This table summarises the density and volume per atom of 14 crystals that contain mercury. Each value comes from a SevenNet-0+D3(BJ) calculation run in SevenNet 0.13.0.

```
crystal	structure	density (g/cm³)	volume per atom (Å³)
Zn5HgSe2S4	Cm	5.238	21.497
ZnHgI4	P-4m2	5.663	37.803
Zn2HgSeS2	Imm2	5.846	22.460
Cd2HgSeS2	P3m1	5.893	26.700
Mg4ZnHgO6	P-3m1	6.199	10.250
AlHgAsSe	R3m	6.210	25.500
Na2HgGeO4	Pmm2	6.608	12.037
HgCdTe2	P3m1	6.729	35.055
CdHg5Se3S3	Pm	7.253	27.636
CdHg3Se4	Cm	7.261	29.446
Hg5SeS4	Imm2	7.530	26.688
HgSe	wurtzite	7.837	29.619
HgSe	zinc blende	7.844	29.590
Hg3PClO4	P2_13	8.235	16.404
```

The volume per atom does not appear to follow the density in any consistent way here. For any crystal, the density equals the mean atomic mass over the volume per atom. When these are given in u and Å³, a factor of 1.6605 converts the ratio to g/cm³. The mean volume per atom is 12.897 Å³ among the 3 crystals that contain oxygen and 28.363 Å³ among the rest. A near-identical density, 6.199 g/cm³ for Mg4ZnHgO6 and 6.210 g/cm³ for AlHgAsSe, does not bring a similar volume per atom. The values are 10.250 Å³ and 25.500 Å³.